Screening of crystals that contain chlorine: band gaps

Calculations with MS2 in VASP provided the band gaps of 7 crystals that contain chlorine, which are presented in the following table. Prior to these calculations, all structures were relaxed with rev-vdW-DF2. The mean atomic mass requires no calculation of the kind reported here, since it is fixed by the chemical formula.

| crystal | structure | band gap (eV) | mean atomic mass (u) |
|---|---|---|---|
| MgCl2 | CdI2 type | 6.3 | 32 |
| ZnCl2 | CdI2 type | 4.7 | 45 |
| Cr2Br3Cl3 | R3 | 2.6 | 56 |
| MnCl2 | CdI2 type | 2.5 | 42 |
| NiCl2 | CdI2 type | 2.2 | 43 |
| Ag2ReCl6 | R-3 | 0.9 | 68 |
| CdSiAsCl | P3m1 | 0.0 | 63 |

- Among the crystals in the table, MgCl2 has the largest band gap, at 6.3 eV, and CdSiAsCl has the smallest band gap, at 0.0 eV.
- On the whole, a higher mean atomic mass is accompanied by a smaller band gap.
- One departure from the trend concerns ZnCl2 and MnCl2. With 45 u against 42 u, ZnCl2 has the higher mean atomic mass, but its band gap (4.7 eV) is larger than that of MnCl2 (2.5 eV).